This table lists 8 elemental crystals. For each one it gives the density and mean nearest-neighbour distance. All values were calculated with EAM in LAMMPS 22 Jul 2025.

| crystal | structure | density (g/cm³) | mean nearest-neighbour distance (Å) |
|---|---|---|---|
| Ag | C2/m | 10.475 | 2.89 |
| Cu | I4/mmm | 8.926 | 2.49 |
| Co | I4/mmm | 8.765 | 2.44 |
| Co | fcc | 8.760 | 2.51 |
| Zr | bcc | 6.626 | 3.10 |
| Ti | hcp | 4.498 | 2.90 |
| Mg | P6_3/mmc | 1.776 | 3.18 |
| Mg | hcp | 1.748 | 3.19 |

Which crystal has the largest mean nearest-neighbour distance? That's Mg (hcp), at 3.19 Å. The smallest belongs to Co (I4/mmm), at 2.44 Å. The density and the mean nearest-neighbour distance mostly pull in opposite directions. The crystals with the higher density tend to have the smaller mean nearest-neighbour distance. The trend isn't perfect. Compare Ag with Co (I4/mmm). Density: 10.475 g/cm³ and 8.765 g/cm³. Mean nearest-neighbour distance: 2.89 Å and 2.44 Å. So Ag has the higher density, but its mean nearest-neighbour distance is larger.